**Survey of formation energy, band gap on the k-point mesh and volume per atom across crystals that contain zirconium**

The formation energy, band gap on the k-point mesh and volume per atom tabulated here were calculated for 12 crystals that contain zirconium. The calculations used PBE+U and were run in VASP. Gaps under 0.1 eV are given as zero.

```
crystal      structure  formation energy (eV/atom)  gap on the k-point mesh (eV)  volume per atom (Å³)
Li2ZrFeF8          I-4                       −3.44                           4.1                 11.09
Zr2CdFe2F14       C2/m                       −3.36                           4.0                 15.23
CaZrV2O8         I-4m2                       −3.00                           2.5                 13.06
ZrCr2O5           Cmcm                       −2.88                           2.0                 12.47
K2ZrCo2O6         C2/m                       −2.14                           1.6                 16.22
Li2ZrMn3O8          Cc                       −2.48                           1.2                 10.89
ZrMnAgO4          Imma                       −2.35                           0.7                 13.49
Eu4ZrZn15         R-3m                       −0.10                           0.0                 21.23
Eu4ZrAl15         R-3m                       −0.20                           0.0                 20.17
Sr4ZrCr3O12       Cmmm                       −2.84                           0.0                 12.45
Gd2Zr3Ge3         Amm2                       −0.73                           0.0                 22.14
GdZrPt6       P6_3/mmc                       −0.96                           0.0                 17.25
```

As a rule, though not without exceptions, the crystals with a higher formation energy are those with a smaller band gap on the k-point mesh. K2ZrCo2O6 and Sr4ZrCr3O12 illustrate an exception: the formation energy of K2ZrCo2O6 (−2.14 eV/atom) is higher than that of Sr4ZrCr3O12 (−2.84 eV/atom), but the band gap on the k-point mesh of K2ZrCo2O6 (1.6 eV) is larger than that of Sr4ZrCr3O12 (0.0 eV). A near match in formation energy, −2.88 eV/atom for ZrCr2O5 and −2.84 eV/atom for Sr4ZrCr3O12, does not carry over to the band gap on the k-point mesh, which is 2.0 eV and 0.0 eV respectively.